# Table: Debye temperature and shear modulus of crystals that contain oxygen

The table lists the Debye temperature and shear modulus of 12 crystals that contain oxygen, calculated with BEEF-vdW in VASP 6.6.1. The mean atomic mass is not a calculated result but follows directly from the formula.

```
crystal     structure  elastic Debye temperature (K)  shear modulus (GPa)  mean atomic mass (u)
TiO2            Fd-3m                            355                 16.7                    27
Sr2Sb2S3O2       C2/m                            246                 19.5                    61
BiO2             C2/c                            246                 30.0                    80
Y3InO           Pm-3m                            328                 46.2                    80
Y3GaO           Pm-3m                            350                 47.4                    70
Ca3GeO          Pm-3m                            454                 47.9                    42
Ca6SiGeO2       Fm-3m                            485                 48.9                    37
Ca3SiO          Pm-3m                            521                 49.9                    33
Y3AlO           Pm-3m                            386                 50.5                    62
TiZn2GeO6          R3                            590                 83.5                    35
Ca2NbAlO6       Fm-3m                            717                102.0                    30
RuGeO4           Cmmm                            614                102.7                    40
```

The shear modulus ranges from 16.7 GPa for TiO2 to 102.7 GPa for RuGeO4. In general, a higher shear modulus goes with a higher Debye temperature in this table. The tendency does not hold for BiO2 and TiO2. Although BiO2 has a higher shear modulus (30.0 GPa against 16.7 GPa), its Debye temperature is lower (246 K against 355 K). The comparison of Y3AlO with Ca6SiGeO2 gives another exception. Although Y3AlO has a higher shear modulus (50.5 GPa versus 48.9 GPa), its Debye temperature is lower: 386 K against 485 K for Ca6SiGeO2. Splitting the table, the 4 crystals that contain germanium give a mean shear modulus of 70.8 GPa and the others a mean of 45.3 GPa. The shear modulus decreases monotonically along the group series Y3AlO 50.5 GPa, Y3GaO 47.4 GPa, Y3InO 46.2 GPa.